## On the band gaps of crystals that contain tungsten

We consider here 11 crystals that contain tungsten, whose band gaps were computed with r2SCAN in VASP and are listed in the table that follows. All structures had been relaxed beforehand at the PBE+D3(BJ) level. It should be borne in mind that the mean atomic mass follows from the formula rather than from the calculations.

| crystal | structure | mean atomic mass (u) | band gap (eV) |
|---|---|---|---|
| TaW3Te3Se5 | Pm | 125.8 | 0.00 |
| Nb2W2SeS7 | Pm | 71.4 | 0.00 |
| NbWO4 | P-6m2 | 56.8 | 0.00 |
| NbWSeS3 | P3m1 | 75.3 | 0.00 |
| Ta4WS8 | P-3m1 | 89.5 | 0.00 |
| W2TeS3 | P-6m2 | 98.6 | 0.15 |
| W2TeS3 | P-3m1 | 98.6 | 0.39 |
| WMo3Se2S6 | P3m1 | 68.5 | 0.50 |
| W2Mo2Se7S | P3m1 | 95.4 | 0.67 |
| WMoS4 | Pmma | 68.0 | 0.87 |
| WMoS4 | R3m | 68.0 | 0.93 |

No evident connection between the band gap and the mean atomic mass emerges from these values. A mean band gap of 0.74 eV is found for the 4 crystals that contain molybdenum, and one of 0.08 eV for the remaining crystals.